**Calculated band gap, effective hole mass and mean nearest-neighbour distance for crystals of space group P1**

For 10 crystals of space group P1, the band gap, effective hole mass and mean nearest-neighbour distance were calculated with r2SCAN in VASP, and the results are collected below.

```
crystal        band gap (eV)  hole mass (mₑ)  mean nearest-neighbour distance (Å)
HfSi2GeO8              4.545           3.195                                 1.78
Be2SiGeAs2P2           0.940           0.275                                 2.22
ZrZnCu2Se3S            1.091           0.678                                 2.36
Cu4SiGeS6              0.790           0.504                                 2.20
Ga5InAs5P              0.802           0.127                                 2.44
Al2GaInSb4             0.717           0.129                                 2.68
Mg7Zn2CdSe4S6          2.764           0.816                                 2.44
ScInSiGeO7             3.987           2.156                                 1.75
Hf2Sn2Te3Se4S          0.789           0.787                                 2.55
Zn2Sn2SbAsP2           0.500           0.107                                 2.46
```

The largest mean nearest-neighbour distance belongs to Al2GaInSb4 (2.68 Å) and the smallest to ScInSiGeO7 (1.75 Å). On the whole, the mean nearest-neighbour distance is smaller where the band gap is larger, although the rule is not strict. Not every pair fits, however. Compared with Cu4SiGeS6, Mg7Zn2CdSe4S6 has the larger band gap, 2.764 eV against 0.790 eV, and still its mean nearest-neighbour distance of 2.44 Å is larger than the 2.20 Å of Cu4SiGeS6.